The table below lists the density, volume per atom and Fermi velocity of 8 crystals of space group P-6m2, as calculated with PBE in VASP.

| crystal | density (g/cm³) | volume per atom (Å³) | mean Fermi velocity (×10⁵ m/s) |
|---|---|---|---|
| W2SiC | 13.359 | 12.67 | 4.786 |
| AgAu2Sb | 12.759 | 20.29 | 10.725 |
| TiWN2 | 10.729 | 10.05 | 2.357 |
| MgPb3 | 9.025 | 29.71 | 10.693 |
| LaAuO2 | 8.156 | 18.72 | 3.124 |
| V2CO | 5.989 | 9.00 | 2.143 |
| Ti2SeS | 5.354 | 16.03 | 2.395 |
| NaInPCl | 2.745 | 30.89 | 1.921 |

Of the crystals in the table, NaInPCl had the largest volume per atom, at 30.89 Å³, and V2CO the smallest, at 9.00 Å³. The volume per atom and the density did not appear to be related in any clear way for these crystals. Density follows from two quantities: the mean atomic mass and the volume per atom. Dividing the first (in u) by the second (in Å³) and multiplying by 1.6605 yielded g/cm³.